Listed: defect formation energy, outward shift of the neighbours, maximum atomic spin moment and maximum shift of a host atom of 14 cobalt vacancies. All values were calculated with PBEsol in VASP 6.6.1.

```
crystal      crystal structure                                                     defect  defect formation energy (eV)  mean outward shift of neighbours (Å)  max. spin moment of an atom (μB)  max. shift of a host atom (Å)
Na2AlCoO4                 C2/m                               Co vacancy, cell of 31 atoms                         3.924                                 0.219                               0.8                           0.24
CoCu5                     R-3m                               Co vacancy, cell of 23 atoms                         2.922                                −0.149                               1.5                           0.29
Co2Ir                CdI2 type                               Co vacancy, cell of 26 atoms                         2.212                                 0.000                               1.7                           0.04
Co                         fcc                               Co vacancy, cell of 26 atoms                         2.010                                −0.006                               1.7                           0.01
FeCo3               Cu3Au type                               Co vacancy, cell of 31 atoms                         1.986                                −0.026                               2.6                           0.04
Fe5Co3                   Im-3m                               Co vacancy, cell of 31 atoms                         1.969                                −0.071                               2.7                           0.07
GaFe2Co3                P4/mmm       Co vacancy (next to 6 Co and 8 Fe), cell of 23 atoms                         1.761                                −0.033                               2.7                           0.07
Co3Si2                   P-6m2       Co vacancy (next to 5 Co and 6 Si), cell of 29 atoms                         1.668                                −0.031                               0.7                           0.14
Al5Co2Cu2Pt               P4mm                 Co vacancy (site 2 of 2), cell of 39 atoms                         1.183                                −0.062                               0.5                           0.08
Al2CoRh                 P4/mmm                               Co vacancy, cell of 31 atoms                         1.127                                −0.054                               0.0                           0.05
Al2CoIr                 P4/mmm                               Co vacancy, cell of 31 atoms                         1.122                                −0.049                               0.1                           0.05
Cr2CoO4                 spinel                               Co vacancy, cell of 27 atoms                        −0.067                                 0.142                               2.7                           0.14
FeCo2WSb2                 Pmma  Co vacancy (next to 2 Fe, 5 Sb and 4 W), cell of 23 atoms                        −0.121                                −0.015                               2.5                           0.22
CoO                       R-3m                               Co vacancy, cell of 27 atoms                        −2.045                                 0.122                               2.3                           0.19
```

The Co vacancy in Na2AlCoO4 has the largest outward shift of the neighbours (0.219 Å) and the Co vacancy in CoCu5 the smallest outward shift of the neighbours (−0.149 Å). Sorting by the outward shift of the neighbours gives no clear ordering of the maximum atomic spin moment. The 3 crystals that contain oxygen have a mean outward shift of the neighbours of 0.161 Å, the others one of −0.045 Å.